The values below are band gap and effective hole mass of 9 crystals with the half-Heusler structure, computed with LDA as implemented in FLEUR MaX-R8.1. Before these calculations, all structures had been relaxed with PBEsol. Measured band gaps are usually larger than those obtained with LDA.

| crystal | band gap (eV) | hole mass (mₑ) |
|---|---|---|
| VCoSi | 0.499 | 0.6 |
| LuNiP | 0.529 | 0.2 |
| TiNiGe | 0.674 | 0.9 |
| ZrPdGe | 0.701 | 0.5 |
| HfNiSi | 0.741 | 0.7 |
| ZrCoBi | 1.009 | 1.2 |
| ZrPtGe | 1.254 | 0.4 |
| ZrCoP | 1.296 | 1.2 |
| HfPtSi | 1.338 | 0.4 |

The data give no sign of a clear connection between effective hole mass and band gap. The largest band gap in the table belongs to HfPtSi (1.338 eV), the smallest to VCoSi (0.499 eV). For the 3 crystals that contain nickel, the mean band gap comes to 0.648 eV. The remaining crystals average 1.016 eV.